### Bulk modulus, formation energy, minimum optical phonon frequency and maximum zone-centre phonon frequency without LO shift for crystals of three elements, as calculated

Calculations with LDA in VASP give the bulk modulus, formation energy, minimum optical phonon frequency and maximum zone-centre phonon frequency without LO shift for the 11 crystals of three elements in the table below.

```
crystal,bulk modulus (GPa),formation energy (eV/atom),min. optical phonon at Γ (cm⁻¹),"max. phonon at Γ, no LO shift (cm⁻¹)"
Zn2AsBr (P3m1),42.85,-0.378,37.91,252
AlCo2Pb2 (P-3m1),68.70,0.066,65.08,380
CrWSi4 (Cmmm),223.73,-0.409,184.11,470
Ta2VN3 (R32),375.32,-1.556,233.06,655
HfVSi2 (Pmmm),158.63,-0.380,-72.28,390
Zn3TeS2 (P3m1),71.01,-0.655,44.31,339
ZnCdTe2 (R3m),49.59,-0.356,34.92,182
TiTaW2 (Cmm2),233.97,-0.019,80.49,229
Al2PN (P3m1),121.71,-0.840,144.38,655
MnCrGe2 (Heusler),190.68,0.090,145.25,237
Mg3TeS2 (P3m1),51.29,-1.235,43.13,379
```

The formation energy ranges from -1.556 eV/atom for Ta2VN3 up to 0.090 eV/atom for MnCrGe2. As a rule of thumb, a higher formation energy goes with a lower maximum zone-centre phonon frequency without LO shift in this table, with some exceptions. AlCo2Pb2 and Zn2AsBr go against this. Although AlCo2Pb2 has the higher formation energy of the two (0.066 eV/atom and -0.378 eV/atom), its maximum zone-centre phonon frequency without LO shift of 380 cm⁻¹ is higher than the 252 cm⁻¹ of Zn2AsBr. When you read the phonon frequencies below, look first for negative numbers. By convention these denote imaginary frequencies, which show that the structure in this form is not stable.